Crystals that contain cobalt: shear modulus and maximum atomic spin moment

The data set covers 9 crystals that contain cobalt. Their shear modulus and maximum atomic spin moment are computed values, from optB88-vdW calculations run in SIESTA. Mean atomic mass depends only on the formula, so it is listed as given rather than computed.

| crystal | shear modulus (GPa) | max. spin moment of an atom (μB) | mean atomic mass (u) |
|---|---|---|---|
| CoIr (P4/mmm) | 154.9 | 0.9 | 125.58 |
| FeCoNiPt (Pmmm) | 101.3 | 2.9 | 92.14 |
| CoPt3 (Cu3Au type) | 81.4 | 1.9 | 161.04 |
| FeCo (CsCl type) | 80.2 | 2.8 | 57.39 |
| TiMnCo2 (Heusler) | 74.7 | 3.2 | 55.17 |
| TiCo2Sn (Heusler) | 73.6 | 1.0 | 71.11 |
| AlCo3 (Cu3Au type) | 41.3 | 1.3 | 50.95 |
| CoCl2 (R-3m) | 12.6 | 2.5 | 43.28 |
| CoCl2 (CdI2 type) | 12.1 | 2.5 | 43.28 |

Across the set, shear modulus ranges from 12.1 GPa for CoCl2 (CdI2 type) to 154.9 GPa for CoIr. As a rule, though not without exception, a higher shear modulus is accompanied by a higher mean atomic mass in this set. The trend does not hold for CoIr and CoPt3. Although CoIr has the higher shear modulus of the two (154.9 GPa versus 81.4 GPa), its mean atomic mass of 125.58 u is lower than that of CoPt3 (161.04 u). CoPt3 and FeCo have nearly the same shear modulus (81.4 GPa and 80.2 GPa) but clearly different values of mean atomic mass (161.04 u and 57.39 u).